### Calculation of density, formation energy and Debye temperature for crystals that contain arsenic

The density, formation energy and Debye temperature of 11 crystals that contain arsenic were obtained from SevenNet-0 calculations performed with SevenNet and are collected in the table. The mean atomic mass is not a result of the calculations but follows directly from the chemical formula.

| crystal | structure | mean atomic mass (u) | density (g/cm³) | formation energy (eV/atom) | elastic Debye temperature (K) |
|---|---|---|---|---|---|
| Ag6SbAsO8 | P23 | 60.74 | 6.48 | −0.63 | 170 |
| EuSnAsN | P3m1 | 89.90 | 6.39 | −0.07 | 106 |
| In8Sb3As2P3 | Pm | 95.41 | 5.14 | −0.15 | 174 |
| GaIn5As5P | Cm | 87.45 | 5.19 | −0.24 | 215 |
| HfTiAsC | P4/mmm | 78.32 | 8.39 | −0.40 | 422 |
| SrAs2H4O8 | P-1 | 24.63 | 3.31 | −1.50 | 342 |
| In6SbAsP4 | C222 | 84.12 | 4.91 | −0.18 | 220 |
| Al4GaB3As8 | Cm | 50.59 | 4.26 | −0.12 | 335 |
| Al3SbAs2 | P3m1 | 58.76 | 3.82 | −0.37 | 285 |
| Ga3SbAs2 | P3m1 | 80.13 | 5.18 | −0.26 | 215 |
| MnNiAs | half-Heusler | 62.85 | 7.21 | −0.22 | 270 |

The extremes of the Debye temperature are given by HfTiAsC with 422 K at the upper end and by EuSnAsN with 106 K at the lower end. A tendency is observed for the mean atomic mass to be lower where the Debye temperature is higher. In6SbAsP4 goes against this: its Debye temperature is higher than that of Ag6SbAsO8 (220 K against 170 K), yet its mean atomic mass is higher (84.12 u against 60.74 u).